Listed: ionisation energy, surface energy relative to the bulk and H2 and minimum direct gap of 11 films that contain silicon. All values were calculated with PBEsol in GPAW.

| crystal | crystal structure | film | ionisation energy (eV) | surface energy against bulk and H2 (J/m²) | minimum direct gap (eV) |
|---|---|---|---|---|---|
| SiGeSn(100) | Imm2 | 8.2 Å, H-capped | 4.5 | 0.24 | 0.874 |
| Si3Sn(100) | Pmma | 7.9 Å, H-capped | 4.6 | 0.15 | 0.861 |
| Si5C(100) | I-4m2 | 5.4 Å, H-capped | 4.1 | -0.22 | 0.202 |
| Si4GeSn(010) | Cm | 8.0 Å, H-capped | 4.7 | 0.22 | 1.119 |
| Si2Sn(010) | Imm2 | 18.4 Å, H-capped | 4.4 | 0.32 | 0.422 |
| Si2Ge(11-20) | P3m1 | 7.8 Å, H-capped | 4.6 | 0.22 | 1.122 |
| SiGe(10-10) | P6_3mc | 6.8 Å, H-capped | 4.5 | 0.24 | 0.944 |
| SiC(10-10) | wurtzite | 5.3 Å, H-capped | 5.0 | 0.00 | 3.391 |
| SiGe3(100) | C2/m | 13.0 Å, H-capped | 4.5 | 0.32 | 0.654 |
| Si3Ge(100) | C2/m | 12.7 Å, H-capped | 4.6 | 0.24 | 0.884 |
| SiGeSn2(11-20) | R3m | 4.2 Å, H-capped | 5.0 | 0.22 | 1.775 |

The largest minimum direct gap in the table is found for SiC(10-10) (3.391 eV), the smallest for Si5C(100) (0.202 eV). A higher ionisation energy tends to go with a larger minimum direct gap, though not in every case. Against the tendency, the minimum direct gap of Si3Sn(100) is smaller than that of SiGe(10-10) (0.861 eV against 0.944 eV), although Si3Sn(100) has the higher ionisation energy (4.6 eV against 4.5 eV).